This table lists the minimum optical phonon frequency and elastic constant C12 of 9 crystals of space group R-3 that contain oxygen. We calculate all values with MACE-MPA-0 in MACE.

```
crystal     min. optical phonon at Γ (cm⁻¹)  C12 (GPa)
Ir3RuO8                               152.0      184.2
MnFeC2O6                              136.1       93.0
ScAlGa2O6                             121.1      133.0
Li2MgC2O6                             113.0       23.2
MgHgC2O6                              101.5       93.1
Li2MgSi2O6                             85.9      115.1
La2FeBiO6                              83.2       92.9
LiBiO3                                 82.0       69.5
La2ScGaO6                              23.1      197.2
```

The elastic constant C12 ranges from 23.2 GPa for Li2MgC2O6 to 197.2 GPa for La2ScGaO6. Knowing the elastic constant C12 of a crystal here tells little about its minimum optical phonon frequency. With elastic constants C12 of 93.0 GPa and 92.9 GPa, MnFeC2O6 and La2FeBiO6 are almost alike in this respect. Their minimum optical phonon frequencies, 136.1 cm⁻¹ and 83.2 cm⁻¹, are not. Averaged over the 3 crystals that contain lithium, the elastic constant C12 comes to 69.3 GPa. The other crystals give a mean of 132.2 GPa. Whether all of these crystals can be made lies outside what these calculations show. Some are known only on paper.